For 6 point defects in crystals that contain silicon, the substitution energy and change in volume per atom were calculated with HSE06 in the unnamed code. The results are listed in the table below.

| crystal | crystal structure | defect | substitution energy (eV) | change in volume (%) |
|---|---|---|---|---|
| SiC | zinc blende | Cd-doped, cell of 54 atoms | 6.60 | 1.8 |
| WSi2 | I4/mmm | Ga-doped, cell of 27 atoms | 4.86 | 1.5 |
| CoSi2 | fluorite | Re-doped, cell of 24 atoms | 0.81 | 1.4 |
| Mg2Si | antifluorite | Sn-doped, cell of 48 atoms | 0.02 | 1.3 |
| NiSi2 | fluorite | Cu-doped, cell of 48 atoms | -0.78 | -0.4 |
| Sc5Si3 | P6_3/mcm | Ti-doped, cell of 48 atoms | 0.36 | -0.9 |

- In most of the table, where the change in volume per atom is larger, the substitution energy is higher as well.
- The tendency does not hold for Sn-doped Mg2Si and Ti-doped Sc5Si3. The change in volume per atom of Sn-doped Mg2Si, 1.3 %, is larger than that of Ti-doped Sc5Si3, -0.9 %, but its substitution energy, 0.02 eV, is lower than the 0.36 eV of Ti-doped Sc5Si3.
- No crystal in the table exceeds the change in volume per atom of Cd-doped SiC, which is 1.8 %, and none falls below that of Ti-doped Sc5Si3, which is -0.9 %.

Energies of the defects refer to the neutral state and to exchange of atoms with the pure elements.